### Results for point defects in crystals that contain titanium: change in volume per atom and maximum gap near the Fermi level

The table below lists the change in volume per atom and maximum gap near the Fermi level of 14 point defects in crystals that contain titanium, which we calculate with r2SCAN in VASP 6.6.1.

| crystal | crystal structure | defect | change in volume (%) | max. gap near the Fermi level (eV) |
|---|---|---|---|---|
| BaSrTi2O6 | Amm2 | Ni-doped, cell of 40 atoms | -1.49 | 0.82 |
| Ba2TiSnO6 | Fm-3m | Bi-doped, cell of 40 atoms | 2.30 | 0.88 |
| TiPtGe | half-Heusler | Lu-doped, cell of 24 atoms | 2.36 | 0.93 |
| PbTiO3 | P4mm | 25% Ga | 1.59 | 0.99 |
| MgTiO3 | R-3 | 8.33% P | 9.46 | 1.14 |
| Mg4TiN4 | P-43m | 25% C | 4.36 | 1.32 |
| Ti4Co4SbAs3 | P-43m | Ta-doped, cell of 24 atoms | 0.75 | 1.32 |
| ZrTi2Pb3O9 | Pm | 5.56% N | 0.39 | 1.46 |
| KLaTi2O6 | P4/mmm | N-doped, cell of 40 atoms | 0.62 | 1.56 |
| SrTiO3 | I4/mcm | Nb-doped, cell of 40 atoms | 1.23 | 2.38 |
| BaTiO3 | P4mm | Lu-doped, cell of 40 atoms | -1.59 | 2.50 |
| ThTi2O6 | C2/c | 25% In | 3.59 | 2.79 |
| HfTiO4 | P2_12_12 | Nb-doped, cell of 24 atoms | 1.90 | 3.11 |
| BaSrHfTiO6 | F-43m | Y-doped, cell of 40 atoms | -1.21 | 3.14 |

The change in volume per atom is largest for MgTiO3 with 8.33% P, at 9.46 %, and smallest for Lu-doped BaTiO3, at -1.59 %. Comparing the maximum gap near the Fermi level with the change in volume per atom, we see no consistent pattern in this table. For the crystals that contain barium, 4 in number, the mean change in volume per atom is -0.50 %, while the remaining crystals average 2.62 %.